Defect formation energy, outward shift of the neighbours and maximum shift of a host atom for a set of point defects in crystals that contain hafnium

Listed below are 17 point defects in crystals that contain hafnium with their defect formation energy, outward shift of the neighbours and maximum shift of a host atom. The values were calculated in VASP at the PBEsol level.

\begin{tabular}{lrrrrr}
\hline
crystal & crystal structure & defect & defect formation energy (eV) & mean outward shift of neighbours (Å) & max. shift of a host atom (Å) \\
\hline
ZrHfC2 & P4/nmm & Zr-on-Hf antisite, cell of 32 atoms & 0.2 & 0.01 & 0.02 \\
Ba3Sc2HfO9 & P-3m1 & Hf-on-Sc antisite, cell of 30 atoms & -3.1 & -0.02 & 0.04 \\
Hf2Ti6CN7 & I4/mmm & N vacancy (site 1 of 3), cell of 31 atoms & 3.3 & 0.07 & 0.11 \\
Ba3HfNb2O9 & P4/mmm & Ba vacancy (site 2 of 2), cell of 29 atoms & 3.3 & 0.03 & 0.08 \\
HfC & zinc blende & Hf vacancy, cell of 31 atoms & 8.4 & 0.34 & 0.34 \\
Hf5Si2C3 & R-3m & C vacancy (site 2 of 2), cell of 29 atoms & 3.3 & 0.09 & 0.21 \\
ZrHfTe2Se2 & P2/m & Zr vacancy, cell of 23 atoms & 5.2 & 0.03 & 0.38 \\
HfTa2NbC4 & P2/m & C vacancy (next to 1 Hf, 2 Nb and 3 Ta), cell of 31 atoms & 0.4 & 0.09 & 0.12 \\
ZrHfNb2O8 & Pm & O vacancy (next to 2 Nb and 1 Zr), cell of 23 atoms & 5.1 & -0.06 & 0.20 \\
HfNi2Si2 & I4/mmm & Hf-on-Ni antisite, cell of 25 atoms & 2.8 & 0.23 & 0.24 \\
HfCoNiSi2 & I-4m2 & Ni-on-Si antisite, cell of 25 atoms & 1.4 & -0.01 & 0.04 \\
HfO2 & I4\_1/amd & Hf vacancy, cell of 29 atoms & 18.4 & 0.19 & 0.25 \\
ZrHfO4 & I-4m2 & Hf vacancy, cell of 29 atoms & 18.3 & 0.20 & 0.23 \\
CeHfO4 & C2/c & Ce-on-Hf antisite, cell of 24 atoms & 0.6 & 0.13 & 0.26 \\
Hf2CN & P4/mmm & N-on-C antisite, cell of 32 atoms & -1.8 & 0.02 & 0.02 \\
Zr2Hf3N5 & R-3m & Zr vacancy, cell of 29 atoms & 3.0 & 0.05 & 0.07 \\
HfTiSi4 & F222 & Si-on-Ti antisite, cell of 36 atoms & 4.1 & 0.08 & 0.12 \\
\hline
\end{tabular}

The largest outward shift of the neighbours in the table, 0.34 Å, was found for the Hf vacancy in HfC. The smallest, −0.06 Å, was found for the O vacancy in ZrHfNb2O8. The outward shift of the neighbours tended to follow the maximum shift of a host atom. Crystals whose maximum shift of a host atom was larger generally showed a larger outward shift of the neighbours. The Zr vacancy in ZrHfTe2Se2 and the C vacancy in Hf5Si2C3 went against this. With a maximum shift of a host atom of 0.38 Å, the Zr vacancy in ZrHfTe2Se2 exceeded the C vacancy in Hf5Si2C3, at 0.21 Å, yet the outward shift of the neighbours of the Zr vacancy in ZrHfTe2Se2 was 0.03 Å and thus smaller than the 0.09 Å of the C vacancy in Hf5Si2C3. The defects carried no charge. Their energies referred to exchange of atoms with the pure elements.